Below you'll find 15 crystals of space group Cmmm that contain oxygen with their volume per atom, density and formation energy. These are calculated values. The method was SevenNet-l3i5, run in SevenNet 0.13.0. The mean atomic mass is not a result of the calculations. It follows from the formula.

| crystal | volume per atom (Å³) | density (g/cm³) | mean atomic mass (u) | formation energy (eV/atom) |
|---|---|---|---|---|
| Pb2OF2 | 18.440 | 8.436 | 94 | −1.736 |
| TaBiO4 | 14.531 | 8.646 | 76 | −2.100 |
| LiInO2 | 13.881 | 4.598 | 38 | −1.674 |
| TiIrO4 | 10.879 | 7.736 | 51 | −1.859 |
| GaInO2 | 20.113 | 4.470 | 54 | −1.322 |
| Ca2OF2 | 14.770 | 3.017 | 27 | −3.279 |
| NbSbO4 | 13.857 | 5.566 | 46 | −1.882 |
| La2YAl3O9 | 10.815 | 6.056 | 39 | −3.267 |
| NbAsO4 | 12.401 | 5.174 | 39 | −1.770 |
| Ba2SrHf3O9 | 14.628 | 7.884 | 69 | −3.376 |
| GaCuO2 | 12.858 | 5.336 | 41 | −1.130 |
| YTaO4 | 13.659 | 6.764 | 56 | −3.128 |
| ZrHf3O8 | 11.021 | 9.476 | 63 | −3.420 |
| TiGeO4 | 10.224 | 4.994 | 31 | −2.316 |
| ZrGe3O8 | 10.238 | 5.908 | 36 | −1.537 |

The density ranges from 3.017 g/cm³ for Ca2OF2 to 9.476 g/cm³ for ZrHf3O8. Crystals with a higher density mostly have a higher mean atomic mass as well. It is a tendency, not a strict rule. Compare ZrGe3O8 with GaInO2. ZrGe3O8 has the higher density of the two, 5.908 g/cm³ against 4.470 g/cm³. Its mean atomic mass is still lower, 36 u against 54 u. The atoms of GaInO2 are heavier than those of ZrGe3O8. Even so, GaInO2 is less dense. Each atom in GaInO2 has 20.113 Å³ of space, against 10.238 Å³ in ZrGe3O8. Since density is mean atomic mass divided by volume per atom, the extra room outweighs the extra mass.